**Band gaps calculated for crystals that contain germanium**

The table gives the band gaps calculated for 7 crystals that contain germanium. The calculations were performed with Quantum ESPRESSO 7.5 at the LDA level. All calculations were performed on geometries previously relaxed with rev-vdW-DF2. Unlike the other columns, the mean atomic mass is determined by the composition alone and was not calculated.

| crystal | structure | mean atomic mass (u) | band gap (eV) |
|---|---|---|---|
| SrGeCl4 | P4/nmm | 50.3 | 2.901 |
| Si4GeC3 | R3m | 27.6 | 0.000 |
| GeSn4C3 | R3m | 72.9 | 0.000 |
| CaGeCl4 | P4/nmm | 42.4 | 2.828 |
| Si3Ge2SnC2 | P3m1 | 46.5 | 0.000 |
| BaGeCl4 | P4/nmm | 58.6 | 2.788 |
| GeSnO2 | P4mm | 55.8 | 0.727 |

Along the series CaGeCl4 2.828 eV, SrGeCl4 2.901 eV, BaGeCl4 2.788 eV, in which one element is exchanged for the one below it in the same group, the band gap does not follow a monotonic course. Within this set, the mean atomic mass and the band gap appear to be unrelated. Averaged over the 3 crystals that contain chlorine, the band gap is 2.839 eV. For the rest of the table, the average is 0.182 eV.